Below are minimum direct gap, effective hole mass, effective electron mass and volume per atom for 13 crystals of four elements. They come from calculations with PBEsol+U, carried out in VASP 6.6.1. Some of these crystals exist only on paper, and calculations of this kind cannot show whether all of them can be made.

| crystal | structure | minimum direct gap (eV) | hole mass (mₑ) | electron mass (mₑ) | volume per atom (Å³) |
|---|---|---|---|---|---|
| HfSi2GeO8 | Immm | 2.3 | 1.502 | 0.36 | 9.4 |
| HfTiSi2O8 | Immm | 1.6 | 1.679 | 0.76 | 9.7 |
| Zn2GaPN4 | I-4 | 3.5 | 1.074 | 0.33 | 10.2 |
| ZrHfSi2O8 | Immm | 1.6 | 1.664 | 0.55 | 10.2 |
| MgZnRh4O8 | F-43m | 0.9 | 2.708 | 0.56 | 10.9 |
| ZnAlPSe | R3m | 2.2 | 0.309 | 0.35 | 21.1 |
| AlCuAsCl | R3m | 1.4 | 0.294 | 0.21 | 21.3 |
| TiCdSb2S6 | R3 | 0.9 | 0.595 | 0.58 | 22.2 |
| CaTiSb2S6 | R3 | 0.7 | 0.546 | 1.46 | 22.9 |
| BeCd3Se2S2 | P3m1 | 1.0 | 0.364 | 0.13 | 23.7 |
| SrCaMg4Sb4 | P2/m | 0.8 | 0.201 | 0.29 | 28.8 |
| Ba3CdP2O | P4/mmm | 0.4 | 0.294 | 0.42 | 31.3 |
| Mg2ZnCdTe4 | P3m1 | 1.2 | 0.311 | 0.12 | 32.2 |

- Of all entries, MgZnRh4O8 shows the largest effective hole mass (2.708 mₑ) and SrCaMg4Sb4 the smallest (0.201 mₑ).
- Broadly, a larger effective hole mass comes with a smaller volume per atom in this table, although the pattern is not strict.
- For MgZnRh4O8 and HfSi2GeO8 the order is different: MgZnRh4O8 has the larger effective hole mass (2.708 mₑ versus 1.502 mₑ), while its volume per atom (10.9 Å³) is larger than that of HfSi2GeO8 (9.4 Å³).
- ZnAlPSe and Mg2ZnCdTe4 are almost equal in effective hole mass, at 0.309 mₑ and 0.311 mₑ, but clearly apart in volume per atom, at 21.1 Å³ and 32.2 Å³.